**Distance to the site's neighbours, density of states near the Fermi level and change in volume per atom of point defects in crystals that contain titanium from calculation**

We calculated the distance to the site's neighbours, density of states near the Fermi level and change in volume per atom of 17 point defects in crystals that contain titanium with r2SCAN as implemented in VASP, and the table that follows reports the values obtained.

```
crystal     crystal structure                      defect  mean distance to neighbours (Å)  DOS within 0.4 eV of the Fermi level (states/eV per atom)  change in volume (%)
TiMoN2                    P-6  In-doped, cell of 36 atoms                             2.23                                                      0.202                  1.84
Ti3NbC4                  Pmmm  Si-doped, cell of 32 atoms                             2.36                                                      0.259                  3.39
TiTaAl6                  Cmmm  Mo-doped, cell of 32 atoms                             2.79                                                      0.282                 -0.82
ZrHfTi2Si8               Amm2  As-doped, cell of 36 atoms                             2.68                                                      0.284                  0.69
ZrTiSi4                P2_1/m  Ta-doped, cell of 24 atoms                             2.74                                                      0.285                 -1.92
Ti5TaSi2C4               P3m1                    16.7% Ga                             2.91                                                      0.297                  0.60
TiSi2                    Fddd                    8.33% Nb                             2.70                                                      0.317                  0.31
TiAl6Mo                P4/mmm  Ge-doped, cell of 32 atoms                             2.78                                                      0.323                 -0.06
Zr2HfTiN4              P4/mmm                       25% W                             2.23                                                      0.353                 -2.31
Hf2Ti3CN4                I4mm                      25% Zr                             2.24                                                      0.357                  0.57
TiH2                 fluorite  Mn-doped, cell of 24 atoms                             1.92                                                      0.397                 -0.42
Ti6CN5                   C2/m                       20% O                             2.19                                                      0.397                  0.56
Ti5Al10Ru                P4mm                      10% Hf                             2.85                                                      0.479                  1.02
HfTiN                    Cmmm                      25% Pb                             2.55                                                      0.494                  3.13
TiPt3                P6_3/mmc  Au-doped, cell of 32 atoms                             2.80                                                      0.525                  0.46
TiRu                CsCl type                      25% Zn                             2.64                                                      0.599                 -2.38
Ti                        hcp                    6.25% Mg                             2.93                                                      1.081                  0.96
```

The calculated density of states near the Fermi level reaches its largest value for Ti with 6.25% Mg, namely 1.081 states/eV per atom, and its smallest for In-doped TiMoN2, namely 0.202 states/eV per atom. Across this table, the density of states near the Fermi level and the distance to the site's neighbours show no clear relation to each other.